Computed surface energy, density of states near the Fermi level and work function of films that contain platinum

For 10 films that contain platinum, the table gives the surface energy, density of states near the Fermi level and work function, as calculated with PBE in CP2K.

| crystal | crystal structure | film | surface energy (J/m²) | DOS within 0.2 eV of the Fermi level (states/eV per atom) | work function (eV) |
|---|---|---|---|---|---|
| PtRh(101) | P4/mmm | 15.8 Å | 1.8 | 1.9 | 5.49 |
| Pt2Mo(001) | Immm | 12.5 Å | 2.4 | 0.9 | 5.44 |
| PdPtSi(110) | half-Heusler | 4.1 Å | 1.3 | 0.4 | 5.15 |
| NiPtRu2(110) | P4mm | 7.6 Å | 2.5 | 1.4 | 5.06 |
| PtMo(100) | Pmma | 9.0 Å | 2.3 | 1.0 | 5.05 |
| TiPtGe2(010) | Pmc2_1 | 12.9 Å | 1.3 | 0.8 | 4.95 |
| Pd3Pt2(001) | Immm | 7.0 Å | 1.6 | 2.1 | 4.76 |
| PtGe2(010) | Pnnm | 15.5 Å | 1.1 | 0.5 | 4.61 |
| PtSn4(001) | Ccce | 13.1 Å | 0.6 | 0.5 | 4.20 |
| Y2ZnPt(110) | P4/mmm | 5.0 Å | 1.0 | 0.9 | 3.33 |

Range of the work function: from 3.33 eV for Y2ZnPt(110) to 5.49 eV for PtRh(101). In most cases, the crystal with the larger work function also has the higher surface energy. PtRh(101) and NiPtRu2(110) go against this. PtRh(101) has the larger work function (5.49 eV against 5.06 eV), yet its surface energy is lower: 1.8 J/m² against 2.5 J/m².